For 9 crystals that contain arsenic, the formation energy, band gap and mean nearest-neighbour distance given below were computed with the unnamed code at the r2SCAN level. The mean atomic mass requires no calculation and is obtained from the chemical formula.

| crystal | structure | formation energy (eV/atom) | band gap (eV) | mean nearest-neighbour distance (Å) | mean atomic mass (u) |
|---|---|---|---|---|---|
| Lu2VAsO8 | I-4m2 | -2.9192 | 3.83 | 1.79 | 50 |
| AlGaIn2AsP3 | P1 | -0.4679 | 1.33 | 2.43 | 62 |
| Y2BeAs2Te | P-6m2 | -1.0789 | 1.22 | 2.51 | 77 |
| In6As5P | Cm | -0.3856 | 0.22 | 2.62 | 91 |
| ZnGa2As2 | Cmmm | 0.1495 | 0.00 | 2.64 | 71 |
| CaAgAs | P-62m | -0.9059 | 0.00 | 2.83 | 74 |
| GaNi5As | P4/mmm | -0.2862 | 0.00 | 2.37 | 63 |
| Zn6As3P | R-3m | -0.0490 | 0.00 | 2.48 | 65 |
| La3Pd3As4 | I-43d | -1.1287 | 0.00 | 2.76 | 104 |

Among the crystals considered, CaAgAs has the largest mean nearest-neighbour distance (2.83 Å), while Lu2VAsO8 has the smallest (1.79 Å). In general, the mean atomic mass is higher where the mean nearest-neighbour distance is larger, although the relation is not strict. This tendency is not without exceptions. Although ZnGa2As2 has the larger mean nearest-neighbour distance (2.64 Å against 2.51 Å for Y2BeAs2Te), its mean atomic mass of 71 u is lower than that of Y2BeAs2Te, 77 u.